### Computed lattice parameters a of crystals of space group P-6m2 that contain germanium

We calculate the lattice parameters a of 9 crystals of space group P-6m2 that contain germanium with vdW-DF-cx, using SIESTA 5.4.2, and collect the results in the table below. Unlike the other columns, the mean atomic mass results from the formula alone.

```
crystal      mean atomic mass (u)  a (Å)
ZrTiGe2                      71.1  3.936
HfCo6Si2Ge4                  67.6  4.971
NbCo6Si2Ge4                  61.0  4.941
ZrCo6Si2Ge4                  60.9  4.982
TiCo6Si2Ge4                  57.6  4.941
SiGe                         50.4  3.944
ZnGeN2                       41.5  3.277
Si2GeC                       35.2  3.658
GeSiC2                       31.2  3.193
```

ZrCo6Si2Ge4 gives the largest lattice parameter a, 4.982 Å. At the other end, GeSiC2 gives 3.193 Å. Crystals with a higher mean atomic mass mostly have a larger lattice parameter a as well. ZrTiGe2 departs from this tendency. Its mean atomic mass is higher than that of ZrCo6Si2Ge4 (71.1 u against 60.9 u), but its lattice parameter a is smaller (3.936 Å against 4.982 Å). Going down the group in the series TiCo6Si2Ge4 4.941 Å, ZrCo6Si2Ge4 4.982 Å, HfCo6Si2Ge4 4.971 Å, we see no steady trend in the lattice parameter a. Averaging over the 4 crystals that contain cobalt, we obtain a lattice parameter a of 4.959 Å. The remaining crystals average 3.602 Å.